Listed are 14 crystals that contain carbon with their volume per atom, Poisson's ratio, density and Debye temperature, all computed at the SevenNet-l3i5 level in SevenNet.

| crystal | volume per atom (Å³) | Poisson's ratio | density (g/cm³) | elastic Debye temperature (K) |
|---|---|---|---|---|
| HfSiC2 (P6_3mc) | 13.6 | 0.3528 | 7.02 | 387 |
| NbWC (R3m) | 13.6 | 0.3664 | 11.72 | 320 |
| ZrHfCN (P3m1) | 12.6 | 0.2831 | 9.74 | 501 |
| HfW2C3 (P-3m1) | 11.1 | 0.3783 | 14.51 | 367 |
| CrMoC2 (R-3m) | 9.6 | 0.3671 | 7.46 | 562 |
| Si2GeC (P-4m2) | 15.5 | 0.3154 | 3.77 | 464 |
| Zr2Hf2C3N (R-3m) | 12.7 | 0.2502 | 9.63 | 538 |
| ZrTaSiC (R3m) | 15.1 | 0.2986 | 8.61 | 412 |
| Si2CO6 (C2) | 10.8 | 0.1728 | 2.81 | 689 |
| Si3SnC2 (P321) | 14.9 | 0.3039 | 4.21 | 474 |
| HfMoC (P3m1) | 14.3 | 0.3308 | 11.07 | 373 |
| Si2CSO (Cc) | 16.4 | 0.1972 | 2.35 | 545 |
| TaSiC2 (P3m1) | 12.4 | 0.3457 | 7.83 | 425 |
| Hf2TiC3 (Immm) | 11.8 | 0.2021 | 10.31 | 600 |

Crystals with a higher Debye temperature mostly have a lower Poisson's ratio. The tendency fails for CrMoC2 compared with ZrTaSiC: Debye temperature 562 K against 412 K, yet Poisson's ratio 0.3671 against 0.2986, so its Poisson's ratio is higher despite its higher Debye temperature. The Poisson's ratio is highest for HfW2C3 and lowest for Si2CO6, at 0.3783 and 0.1728.